## Calculated electron–phonon coupling constant, density and volume per atom of crystals of space group P4/nmm

The table lists the electron–phonon coupling constant, density and volume per atom of 13 crystals of space group P4/nmm, calculated with r2SCAN in the unnamed plane-wave code. The mean atomic mass is not a result of the calculations. It follows directly from the chemical formula.

| crystal | electron–phonon coupling λ | density (g/cm³) | mean atomic mass (u) | volume per atom (Å³) |
|---|---|---|---|---|
| ScTiN2 | 0.83 | 4.8 | 30.21 | 10.37 |
| Nb2Pd | 0.56 | 9.5 | 97.41 | 17.01 |
| ZrTaN | 0.55 | 11.0 | 95.39 | 14.46 |
| ScHfSb | 0.42 | 8.4 | 115.07 | 22.83 |
| ZrCu | 0.41 | 7.4 | 77.39 | 17.31 |
| Ti2CN | 0.40 | 5.2 | 30.44 | 9.80 |
| InCu2 | 0.40 | 8.6 | 80.64 | 15.50 |
| ZrNiGe2 | 0.37 | 7.6 | 73.79 | 16.16 |
| ZrCoGe2 | 0.34 | 7.7 | 73.85 | 16.00 |
| TaMo | 0.31 | 13.8 | 138.45 | 16.70 |
| TaSiP | 0.28 | 8.8 | 80.00 | 15.08 |
| ZrAg | 0.28 | 8.3 | 99.55 | 20.01 |
| TiAg | 0.25 | 7.5 | 77.87 | 17.13 |

Of the crystals in the table, ScTiN2 has the largest electron–phonon coupling constant (0.83) and TiAg has the smallest electron–phonon coupling constant (0.25). No clear connection between the electron–phonon coupling constant and the volume per atom can be read from this table. The 3 crystals that contain nitrogen have a mean electron–phonon coupling constant of 0.59. For the others, the mean is 0.36.